Here we compare 8 lithium vacancies by their maximum atomic spin moment and maximum gap near the Fermi level. All values come from calculations with r2SCAN in VASP. PBEsol provides the relaxed crystal structures that these calculations start from.

```
crystal    crystal structure                                      defect  max. spin moment of an atom (μB)  max. gap near the Fermi level (eV)
LiTaO3                   R3c                Li vacancy, cell of 39 atoms                              0.12                                3.95
Li5SbO5                 C2/m  Li vacancy (site 1 of 3), cell of 43 atoms                              0.10                                3.75
LiNbO3                   R3c                Li vacancy, cell of 39 atoms                              0.11                                3.63
LiH2N                    I-4  Li vacancy (4-fold site), cell of 31 atoms                              0.16                                3.60
Li2TaSbO6                 R3  Li vacancy (site 1 of 2), cell of 39 atoms                              0.07                                3.60
RbLiSe                P4/nmm                Li vacancy, cell of 23 atoms                              0.13                                3.04
Li2AlFeO4             Pmn2_1                Li vacancy, cell of 31 atoms                              3.93                                2.03
Li3N                  P6/mmm  Li vacancy (6-fold site), cell of 31 atoms                              0.32                                1.32
```

Of all entries, the Li vacancy in Li2AlFeO4 has the largest maximum atomic spin moment, at 3.93 μB, and the Li vacancy in Li2TaSbO6 the smallest maximum atomic spin moment, at 0.07 μB. Crystals with a larger maximum atomic spin moment mostly have a smaller maximum gap near the Fermi level. The tendency does not hold for the Li vacancy in LiTaO3 and the Li vacancy in Li2TaSbO6. Although the Li vacancy in LiTaO3 has a larger maximum atomic spin moment (0.12 μB against 0.07 μB), its maximum gap near the Fermi level is larger than that of the Li vacancy in Li2TaSbO6 (3.95 eV against 3.60 eV).